Here we collect the maximum atomic spin moment and volume per atom of 6 crystals that contain europium. The values come from calculations with PBE+U, run in VASP 6.6.1. The mean atomic mass comes from the chemical formula, not from the calculations.

| crystal | structure | max. spin moment of an atom (μB) | mean atomic mass (u) | volume per atom (Å³) |
|---|---|---|---|---|
| Eu5Si2Bi2 | Cmce | 6.78 | 137.10 | 32.88 |
| Eu3AlBi3 | Cmce | 6.75 | 158.54 | 36.06 |
| Eu2MnGe2O7 | P-42_1m | 6.74 | 51.34 | 15.82 |
| LiEuAs | Pnma | 6.74 | 77.94 | 22.89 |
| EuNiGe | P2_1/c | 6.73 | 94.43 | 21.28 |
| EuPt2C | P6_222 | 6.70 | 138.53 | 17.14 |

The volume per atom and the maximum atomic spin moment tend to rise together. A larger volume per atom usually goes with a larger maximum atomic spin moment. An exception is EuNiGe. Its volume per atom of 21.28 Å³ is larger than the 15.82 Å³ of Eu2MnGe2O7. Its maximum atomic spin moment of 6.73 μB is smaller than the 6.74 μB of Eu2MnGe2O7. Of all crystals here, Eu5Si2Bi2 has the largest maximum atomic spin moment, with 6.78 μB. At the other end is EuPt2C, with 6.70 μB.